Calculated Poisson's ratio and Young's modulus for crystals that contain nitrogen

Below are 16 crystals that contain nitrogen with their Poisson's ratio and Young's modulus. All values were calculated with PET-OMAD-S using UPET 0.3.1.

\begin{tabular}{lrr}
\hline
crystal & Poisson's ratio & Young's modulus (GPa) \\
\hline
GaB3N4 (P-43m) & 0.203 & 548.09 \\
Hf3CN2 (P2/m) & 0.227 & 412.09 \\
Al3InN4 (I4/mmm) & 0.226 & 379.03 \\
Sc3Al2N5 (C2/m) & 0.204 & 378.56 \\
Hf5TaCN5 (P3m1) & 0.259 & 378.12 \\
ZrTi4Nb3N8 (R3m) & 0.274 & 362.10 \\
HfMoN2 (P4/mmm) & 0.314 & 359.59 \\
Y2Sc4AlGaN8 (Cmmm) & 0.229 & 308.45 \\
ZrSiGe4N8 (R3m) & 0.285 & 303.79 \\
Ti3VCN (Imm2) & 0.250 & 254.83 \\
Nb3CN (R3m) & 0.352 & 204.91 \\
Al2GaIn2N5 (I-4m2) & 0.299 & 198.29 \\
Sc5AlN6 (P31m) & 0.303 & 193.94 \\
Al3PN2 (P3m1) & 0.281 & 178.12 \\
MgSnN2 (R3m) & 0.297 & 145.49 \\
AlIn2As2N (I-4m2) & 0.297 & 93.93 \\
\hline
\end{tabular}

Nb3CN has the highest Poisson's ratio (0.352), while GaB3N4 has the lowest Poisson's ratio (0.203). The Poisson's ratio and the Young's modulus broadly run in opposite directions: crystals with a higher Poisson's ratio generally have a lower Young's modulus. For HfMoN2 and Al3PN2 the order is different: HfMoN2 has the higher Poisson's ratio (0.314 versus 0.281), while its Young's modulus (359.59 GPa) is higher than that of Al3PN2 (178.12 GPa).